The table lists the mean nearest-neighbour distance, electronic permittivity and static permittivity of 11 crystals of space group Pnma, calculated with r2SCAN in the unnamed code.

| crystal | mean nearest-neighbour distance (Å) | electronic relative permittivity | static relative permittivity |
|---|---|---|---|
| PbF2 | 2.424 | 3.4 | 39.9 |
| LuTa3O9 | 1.987 | 5.1 | 39.6 |
| La3NbO7 | 2.156 | 4.6 | 31.8 |
| BiIO | 2.481 | 6.7 | 26.9 |
| LaScSe3 | 2.738 | 8.3 | 22.7 |
| LaYSe3 | 2.852 | 7.0 | 19.9 |
| CaCl2 | 2.822 | 3.2 | 12.9 |
| BaF2 | 2.634 | 2.5 | 10.6 |
| CaF2 | 2.310 | 2.3 | 10.6 |
| BaBr2 | 3.291 | 3.4 | 10.4 |
| BaCl2 | 3.129 | 3.1 | 9.7 |

At the ends of the range of the mean nearest-neighbour distance stand BaBr2 (3.291 Å) and LuTa3O9 (1.987 Å). The static permittivity and the mean nearest-neighbour distance tend to move in opposite directions, a higher static permittivity usually being accompanied by a smaller mean nearest-neighbour distance. The tendency does not hold for LaScSe3 compared with CaF2. With static permittivity values of 22.7 and 10.6, their mean nearest-neighbour distances are 2.738 Å and 2.310 Å, so the mean nearest-neighbour distance of LaScSe3 is larger. With one element moved down its group and the rest kept, the mean nearest-neighbour distance grows step by step (BaF2 2.634 Å, BaCl2 3.129 Å, BaBr2 3.291 Å). Nearly equal values of the static permittivity are found for CaF2 and BaBr2 (10.6, 10.4), but the mean nearest-neighbour distance is clearly different (2.310 Å against 3.291 Å).